The effective electron mass and band gap given here for 6 crystals that contain oxygen are calculated values (LDA (VWN), FLEUR). The structures used in these calculations had previously been relaxed with PBE. The column of mean atomic masses follows from the formulas and requires no calculation of the crystals.

| crystal | structure | electron mass (mₑ) | band gap (eV) | mean atomic mass (u) |
|---|---|---|---|---|
| MgZn3O4 | Pmm2 | 0.2 | 1.1 | 35.56 |
| ZrGeO4 | Cmmm | 0.3 | 1.2 | 37.98 |
| MgZn3O4 | Amm2 | 0.2 | 1.2 | 35.56 |
| Li2TaNbO6 | P4/m | 0.4 | 1.9 | 38.37 |
| Zr3GeO8 | Cmmm | 0.7 | 2.1 | 39.52 |
| LuNbO4 | P2_1 | 2.0 | 2.7 | 55.31 |

The band gap tends to increase with the effective electron mass: crystals whose effective electron mass is larger mostly have a larger band gap.